Change in volume per atom, distance to the site's neighbours and density of states near the Fermi level of point defects in crystals that contain tantalum

This table holds change in volume per atom, distance to the site's neighbours and density of states near the Fermi level of 17 point defects in crystals that contain tantalum. Each value is a PBEsol result from VASP 6.6.1.

| crystal | crystal structure | defect | change in volume (%) | mean distance to neighbours (Å) | DOS within 0.4 eV of the Fermi level (states/eV per atom) |
|---|---|---|---|---|---|
| TaNb2CN2 | P-6m2 | Mo-doped, cell of 24 atoms | −0.775 | 2.213 | 0.34 |
| Ta3Al5 | P4/mmm | In-doped, cell of 32 atoms | 1.139 | 2.899 | 0.42 |
| Ta2Mo2CN3 | P3m1 | 25% Bi | 11.754 | 2.829 | 0.37 |
| Ta2NbN3 | Amm2 | Cl-doped, cell of 30 atoms | 2.764 | 2.341 | 0.19 |
| Ta2AsP | Imm2 | 10% Nb | 0.043 | 2.562 | 0.19 |
| TaMoCN | R3m | B-doped, cell of 28 atoms | 0.334 | 2.202 | 0.35 |
| TaNbP2 | P-6m2 | Mo-doped, cell of 36 atoms | −0.462 | 2.491 | 0.22 |
| Ti2Ta2VC5 | R-3m | 25% Pb | 5.200 | 2.603 | 0.31 |
| Ti4TaAl2C3 | R3m | Cl-doped, cell of 40 atoms | 1.165 | 2.271 | 0.38 |
| Ta5Si3 | I4/mcm | Sb-doped, cell of 32 atoms | 1.934 | 2.698 | 0.39 |
| TaVN2 | P-6 | 16.7% Sb | 3.212 | 2.357 | 0.26 |
| TaAl3 | Cmmm | Hf-doped, cell of 36 atoms | 0.847 | 2.879 | 0.48 |
| Hf2TaNbN4 | P-6m2 | Sn-doped, cell of 32 atoms | 1.535 | 2.383 | 0.33 |
| TaNb4N5 | Amm2 | 25% Zr | 2.365 | 2.280 | 0.29 |
| TiTaAl6 | Cmmm | Zr-doped, cell of 32 atoms | 1.248 | 2.857 | 0.30 |
| TaNb2C3 | P-3m1 | V-doped, cell of 24 atoms | −1.440 | 2.174 | 0.36 |
| TaSiC2 | P3m1 | 6.25% As | 3.454 | 2.385 | 0.28 |

Split the table into the 4 crystals that contain aluminium and the rest. The mean density of states near the Fermi level is 0.40 states/eV per atom in the first group and 0.30 states/eV per atom in the second. In this table, density of states near the Fermi level and distance to the site's neighbours show no clear relation.